**Crystals of space group P4/mmm that contain nitrogen: density of states near the Fermi level and Fermi velocity**

For 9 crystals of space group P4/mmm that contain nitrogen, the density of states near the Fermi level and Fermi velocity were calculated with PBE using ABINIT 10.8.3, and the results are collected in the table below. The crystal structures used in these calculations had previously been relaxed with PBEsol. Unlike the other columns, the mean atomic mass is not calculated but is determined by the formula alone. The present calculations say nothing about whether each crystal can be synthesised, and certain of them exist only on paper.

```
crystal  DOS within 0.2 eV of the Fermi level (states/eV per atom)  mean atomic mass (u)  mean Fermi velocity (×10⁵ m/s)
HfVN2                                                          0.7                 64.36                           3.765
NbVN2                                                          0.7                 42.97                           4.796
NbMoN2                                                         0.6                 54.22                           5.303
HfTiN2                                                         0.4                 63.59                           7.399
TiNbCN                                                         0.4                 41.70                           7.501
ZrNbCN                                                         0.4                 52.54                           7.877
HfNbCN                                                         0.3                 74.35                           8.218
HfNbN2                                                         0.4                 74.85                           8.218
ZrHfN2                                                         0.3                 74.43                          10.080
```

The Fermi velocity and the density of states near the Fermi level tend to move in opposite directions: crystals with a higher Fermi velocity mostly show a lower density of states near the Fermi level.